In the following table I have gathered the Debye temperature, Young's modulus and longitudinal speed of sound of 8 crystals that contain aluminium, which were obtained from PET-OMAD-S calculations carried out in UPET.

| crystal | structure | elastic Debye temperature (K) | Young's modulus (GPa) | longitudinal speed of sound (km/s) |
|---|---|---|---|---|
| Al2PN | Pmn2_1 | 597.24 | 141.01 | 8.2 |
| Y3Sc2Al3N8 | Cm | 680.91 | 270.29 | 8.1 |
| Li3Al2 | R-3m | 588.01 | 74.41 | 7.2 |
| AlRu4Si3 | Im-3m | 520.76 | 293.72 | 6.7 |
| Al4SbAs2P | R3m | 351.28 | 85.32 | 5.5 |
| Al3SbAs2 | Cm | 328.26 | 83.69 | 5.2 |
| AlGaIn4P6 | P1 | 319.68 | 85.77 | 5.1 |
| AlGaIn2Sb4 | P-42m | 218.62 | 59.20 | 3.7 |

The two ends of the range of Debye temperature are Y3Sc2Al3N8, with the highest Debye temperature of 680.91 K, and AlGaIn2Sb4, with the lowest Debye temperature of 218.62 K. The Debye temperature and the longitudinal speed of sound appear to be linked, since a higher Debye temperature generally comes with a higher longitudinal speed of sound in this set. Not all crystals fit this pattern, as the case of Y3Sc2Al3N8 and Al2PN shows: the Debye temperature of Y3Sc2Al3N8 is higher (680.91 K against 597.24 K), while its longitudinal speed of sound is lower (8.1 km/s against 8.2 km/s). If the table is split into the 3 crystals that contain antimony and the others, the mean Debye temperature is 299.39 K for the first group and 541.32 K for the second.